## Work function and mean nearest-neighbour distance in a set of films that contain oxygen

The unnamed code was used with r2SCAN+D3(BJ) for all entries. The table holds work function and mean nearest-neighbour distance. It covers 10 films that contain oxygen.

```
crystal         crystal structure    film  work function (eV)  mean nearest-neighbour distance (Å)
Ti2AlO5(001)                 Cmcm   9.7 Å                3.12                                 1.84
CaRu2O6(11-20)              P-31m   7.8 Å                5.13                                 1.90
Li2VO2F(100)                 C2/m   8.8 Å                3.00                                 1.91
IrO2(110)                I4_1/amd   8.2 Å                6.30                                 1.92
Rh2O3(0001)                  R-3c   4.7 Å                5.17                                 1.94
Sr2Cu3O5(100)                Cmmm   5.8 Å                3.84                                 2.00
Ti6NO2(11-20)               P-31m   5.1 Å                3.46                                 2.00
AuO(110)                   P2_1/c   7.8 Å                6.44                                 2.01
Zr3O2(10-11)                 R-3c  11.5 Å                2.92                                 2.19
Sc6In2O(111)                Fm-3m  20.5 Å                3.90                                 2.42
```

In this set, the mean nearest-neighbour distance does not follow the work function in any clear way. The top value of the work function belongs to AuO(110): 6.44 eV. The bottom value belongs to Zr3O2(10-11): 2.92 eV. Sr2Cu3O5(100) and Sc6In2O(111) have nearly the same work function: 3.84 eV and 3.90 eV. Their mean nearest-neighbour distance differs clearly: 2.00 Å and 2.42 Å.